# Density, mean nearest-neighbour distance, shear modulus and elastic constant C12 for a set of crystals of space group Fm-3m

The table below lists density, mean nearest-neighbour distance, shear modulus and elastic constant C12 for 7 crystals of space group Fm-3m. All values were calculated at the r2SCAN+D3(BJ) level with GPAW 26.7.0.

\begin{tabular}{lrrrr}
\hline
crystal & density (g/cm³) & mean nearest-neighbour distance (Å) & shear modulus (GPa) & C12 (GPa) \\
\hline
Li3Bi & 5.228 & 2.8727 & 26.12 & 24.86 \\
Li3Pb & 5.293 & 2.8533 & 20.12 & 23.79 \\
Li3In & 3.187 & 2.8418 & 16.75 & 22.64 \\
Li3Ag & 3.325 & 2.7533 & 8.14 & 27.55 \\
Li3Ge & 2.678 & 2.6600 & 27.33 & 29.01 \\
Li3As & 2.870 & 2.6202 & 38.75 & 31.89 \\
Li3P & 1.696 & 2.5444 & 44.21 & 35.91 \\
\hline
\end{tabular}

The shear modulus ranges from 8.14 GPa for Li3Ag to 44.21 GPa for Li3P. In general, the shear modulus is higher where the elastic constant C12 is higher. The relation is a tendency, not a rule. Li3Ag and Li3Pb do not follow this tendency. Li3Ag has the higher elastic constant C12 (27.55 GPa against 23.79 GPa), but its shear modulus (8.14 GPa) is lower than that of Li3Pb (20.12 GPa).